For 9 films with (110) faces that contain bismuth, the surface energy and work function given below were calculated with PBEsol using VASP 6.6.1.

| crystal | crystal structure | film | surface energy (J/m²) | work function (eV) |
|---|---|---|---|---|
| InBi(110) | zinc blende | 11.8 Å | 0.331 | 4.105 |
| Na3Bi(110) | Fm-3m | 10.7 Å | 0.360 | 3.288 |
| PbBi(110) | P4/mmm | 9.8 Å | 0.424 | 3.758 |
| GaBi(110) | zinc blende | 6.7 Å | 0.427 | 4.310 |
| SrPd2BiP(110) | I4mm | 4.4 Å | 0.670 | 3.677 |
| MgCuBi(110) | half-Heusler | 4.5 Å | 0.695 | 3.676 |
| LaBi2(110) | Cmce | 9.2 Å | 0.831 | 3.520 |
| Ni3Sn2Bi2(110) | C2/m | 11.6 Å | 0.962 | 4.343 |
| ScBi(110) | rock salt | 8.4 Å | 1.014 | 4.059 |

The work function is largest for Ni3Sn2Bi2(110), with 4.343 eV, and smallest for Na3Bi(110), with 3.288 eV. The table shows no clear relation between the surface energy and the work function.